**Current results on maximum atomic spin moment and gap between filled and empty levels for point defects in crystals that contain silicon**

Below are the maximum atomic spin moment and gap between filled and empty levels for 14 point defects in crystals that contain silicon. I obtained every value from HSE06@PBE calculations run in GPAW. I did not relax the structures in this step. They come from an earlier relaxation with PBE.

```
crystal    crystal structure                                            defect  max. spin moment of an atom (μB)  gap between filled and empty levels (eV)
Si2CO6                    C2                  H interstitial, cell of 37 atoms                             0.275                                      3.66
Si3Ge3N8                  R3                         C-doped, cell of 28 atoms                             0.234                                      2.26
Si3N4                   P31c                         S-doped, cell of 28 atoms                             0.188                                      1.45
Y2SiGeO7                  Cm                         N-doped, cell of 33 atoms                             0.279                                      3.00
MgSiN2                Pna2_1         N vacancy (site 1 of 2), cell of 31 atoms                             0.142                                      1.23
MgSiP2                 I-42d                Si-on-P antisite, cell of 32 atoms                             0.191                                      1.03
Si5GeN8                   Pm                  N interstitial, cell of 29 atoms                             0.296                                      2.72
Si2N2O                Cmc2_1                        Bi-doped, cell of 30 atoms                             0.179                                      1.19
Si2GeN4                   Cc                                           6.25% C                             0.227                                      2.24
Li2Si2O5                Ccc2                         B-doped, cell of 36 atoms                             0.333                                      1.87
SiGeO4                C222_1                                           6.25% N                             0.295                                      3.00
SiCO4                 C222_1                                           6.25% N                             0.294                                      3.04
Si4GeSnN8                 Pm  N-on-Si antisite (site 4 of 4), cell of 28 atoms                             0.196                                      1.59
SiO2                P4_12_12                  H interstitial, cell of 25 atoms                             0.263                                      5.37
```

Of the crystals in the table, B-doped Li2Si2O5 has the largest maximum atomic spin moment (0.333 μB) and the N vacancy in MgSiN2 the smallest maximum atomic spin moment (0.142 μB). On the whole, a larger gap between filled and empty levels is mostly found in the crystals whose maximum atomic spin moment is larger. The trend does not hold for B-doped Li2Si2O5 and the H interstitial in SiO2. Although the maximum atomic spin moment of B-doped Li2Si2O5 is larger (0.333 μB compared with 0.263 μB), its gap between filled and empty levels of 1.87 eV is smaller than the 5.37 eV of the H interstitial in SiO2. The mean maximum atomic spin moment differs between the two groups, at 0.209 μB for the 7 crystals that contain nitrogen and 0.276 μB for all others.